The values in the table are not measured but calculated: Fermi velocity and density of states near the Fermi level for 21 crystals of four elements, obtained with WC in Quantum ESPRESSO. The crystal structures used here had been relaxed beforehand with PBEsol. Unlike the other columns, the mean atomic mass comes straight from the formula and not from the calculations.

```
crystal   structure  mean atomic mass (u)  mean Fermi velocity (×10⁵ m/s)  DOS within 0.2 eV of the Fermi level (states/eV per atom)
YZrHCl          R3m                  54.1                            1.53                                                       1.10
MnFeCoPd       P4mm                  69.0                            1.97                                                       1.25
MnCoNiPd       P4mm                  69.7                            2.60                                                       0.95
CoNiPtRu       P4mm                 103.4                            2.90                                                       1.23
MnCoPdPt       P4mm                 103.8                            3.20                                                       0.85
TaAlCoRu       P4mm                  92.0                            3.27                                                       0.57
AlWCO          P3m1                  59.7                            3.29                                                       0.43
TaAlNiRu       P4mm                  91.9                            3.43                                                       0.84
CoPtRhRu       P4mm                 114.5                            3.59                                                       1.19
AlCuPtRh      F-43m                  97.1                            3.96                                                       0.70
AlWCN          P3m1                  59.2                            4.03                                                       0.24
CuRuTeSe        R3m                  92.8                            4.20                                                       0.50
LuScPCl         R3m                  71.6                            4.45                                                       0.41
LuYMgOs       F-43m                 119.6                            4.61                                                       0.59
TaVCN           R3m                  64.5                            4.72                                                       0.42
NiAuPdSn       P3m1                 120.2                            4.80                                                       0.51
CuIrSbAs       P3m1                 113.1                            5.26                                                       0.63
TaMoCN          R3m                  75.7                            5.77                                                       0.35
AlWPC          P3m1                  63.5                            5.83                                                       0.54
NiPtSiGe       Pmm2                  88.6                            6.51                                                       0.23
HfTaCN          R3m                  96.4                            7.87                                                       0.29
```

Crystals with a higher density of states near the Fermi level mostly have a lower Fermi velocity. Not every pair follows this. Although AlWPC has a higher density of states near the Fermi level than AlWCN (0.54 states/eV per atom against 0.24 states/eV per atom), its Fermi velocity is higher (5.83 ×10⁵ m/s against 4.03 ×10⁵ m/s). Looking down the Fermi velocity column, the largest value belongs to HfTaCN (7.87 ×10⁵ m/s) and the smallest to YZrHCl (1.53 ×10⁵ m/s).